## Point defects in crystals that contain tantalum: calculated substitution energy and density of states near the Fermi level

The table lists the substitution energy and density of states near the Fermi level of 16 point defects in crystals that contain tantalum, as calculated at the PBE level with GPAW.

```
crystal      crystal structure                                                                 defect  substitution energy (eV)  DOS within 0.4 eV of the Fermi level (states/eV per atom)
TaNbN2                      Cm                                             Sb-doped, cell of 24 atoms                       5.4                                                       0.10
Ba2TaSnO6               P4/mmm                                             Nb-doped, cell of 40 atoms                       0.2                                                       0.12
Ta2Ag2Te3S3               Amm2                                             Cd-doped, cell of 30 atoms                       0.0                                                       0.21
TaP                    WC type   Zr-doped, −1.2% biaxial strain in the (0001) plane, cell of 36 atoms                      -0.2                                                       0.22
TaW3Si8                 I4/mmm                                             Bi-doped, cell of 24 atoms                       3.7                                                       0.23
TaW2Si6                   C2/m                                             Hf-doped, cell of 27 atoms                       0.2                                                       0.25
ZrTaC2                    R-3m                                             Nb-doped, cell of 28 atoms                       0.1                                                       0.29
TaB2                    P6/mmm  Zr-doped, +0.75% biaxial strain in the (0001) plane, cell of 24 atoms                      -1.2                                                       0.31
TaNbCN                     R3m                                             Zr-doped, cell of 28 atoms                      -1.2                                                       0.32
TaSiC2                  P6_3mc                                             In-doped, cell of 32 atoms                       1.7                                                       0.33
Ta6AlSiC4                P-6m2                                             Ge-doped, cell of 48 atoms                       0.2                                                       0.33
TaSiGe                  P3_212                                             Sn-doped, cell of 27 atoms                       4.3                                                       0.36
TiTaAl4                   Imma                                             Sn-doped, cell of 24 atoms                       1.2                                                       0.50
TaAl3               Cu3Au type                                             Fe-doped, cell of 32 atoms                      -0.8                                                       0.58
TaNb3                    Fm-3m                                             Zr-doped, cell of 32 atoms                       0.3                                                       1.41
TaCo2              cubic Laves                                             Zr-doped, cell of 24 atoms                      -0.2                                                       1.42
```

The density of states near the Fermi level ranges from 0.10 states/eV per atom for Sb-doped TaNbN2 to 1.42 states/eV per atom for Zr-doped TaCo2. For the crystals listed, the density of states near the Fermi level does not follow the substitution energy in any evident way.

Only neutral defects are treated here, and the pure elements serve as the reservoir for exchanged atoms in the energies.